For 17 crystals of three elements, the following table gives the band gaps as calculated with G0W0@r2SCAN in VASP 6.6.1. Before these calculations, all structures were relaxed with r2SCAN. The mean atomic mass is not a result of the calculations. It follows directly from the formula.

```json
[
  {"crystal": "In7As3P4", "structure": "R3m", "band gap (eV)": 0.699, "mean atomic mass (u)": 82.31},
  {"crystal": "IrSbTe", "structure": "P2_13", "band gap (eV)": 0.943, "mean atomic mass (u)": 147.19},
  {"crystal": "Cd3HgSe4", "structure": "Cm", "band gap (eV)": 0.975, "mean atomic mass (u)": 106.71},
  {"crystal": "NbGaPt", "structure": "half-Heusler", "band gap (eV)": 1.014, "mean atomic mass (u)": 119.24},
  {"crystal": "BaPdS3", "structure": "P6_3/mmc", "band gap (eV)": 1.129, "mean atomic mass (u)": 67.99},
  {"crystal": "ZnCd5Te6", "structure": "P31m", "band gap (eV)": 1.763, "mean atomic mass (u)": 116.09},
  {"crystal": "IrSbS", "structure": "P2_13", "band gap (eV)": 1.807, "mean atomic mass (u)": 115.35},
  {"crystal": "Ti2CN4", "structure": "P-3m1", "band gap (eV)": 1.812, "mean atomic mass (u)": 23.40},
  {"crystal": "Mg4TeSe3", "structure": "Pm-3m", "band gap (eV)": 2.599, "mean atomic mass (u)": 57.72},
  {"crystal": "BeCd3S4", "structure": "I-42m", "band gap (eV)": 2.956, "mean atomic mass (u)": 59.31},
  {"crystal": "NbBiO4", "structure": "P2/c", "band gap (eV)": 3.195, "mean atomic mass (u)": 60.98},
  {"crystal": "HfSn3O8", "structure": "I-42m", "band gap (eV)": 3.507, "mean atomic mass (u)": 55.22},
  {"crystal": "Hf3SnO8", "structure": "Cmmm", "band gap (eV)": 3.657, "mean atomic mass (u)": 65.18},
  {"crystal": "Be3CdSe4", "structure": "P-43m", "band gap (eV)": 3.932, "mean atomic mass (u)": 56.92},
  {"crystal": "LiAlSe2", "structure": "I-42d", "band gap (eV)": 4.586, "mean atomic mass (u)": 47.97},
  {"crystal": "SrZrO3", "structure": "I4/mcm", "band gap (eV)": 5.494, "mean atomic mass (u)": 45.37},
  {"crystal": "HfZnO3", "structure": "R-3", "band gap (eV)": 5.837, "mean atomic mass (u)": 58.37}
]
```

Looking down the band gap column, the largest value belongs to HfZnO3 (5.837 eV) and the smallest to In7As3P4 (0.699 eV). A larger band gap mostly goes with a lower mean atomic mass in this table, although the trend is not strict. Not all crystals follow this pattern. The band gap is larger for HfZnO3 (5.837 eV) than for Ti2CN4 (1.812 eV), whereas the mean atomic mass of HfZnO3 (58.37 u) is higher than that of Ti2CN4 (23.40 u). Compare IrSbS with Ti2CN4: the band gap is almost equal, 1.807 eV against 1.812 eV, while the mean atomic mass is 115.35 u against 23.40 u. Taking the 5 crystals that contain oxygen on their own, their band gap averages 4.338 eV. For the remaining crystals the mean is 2.018 eV.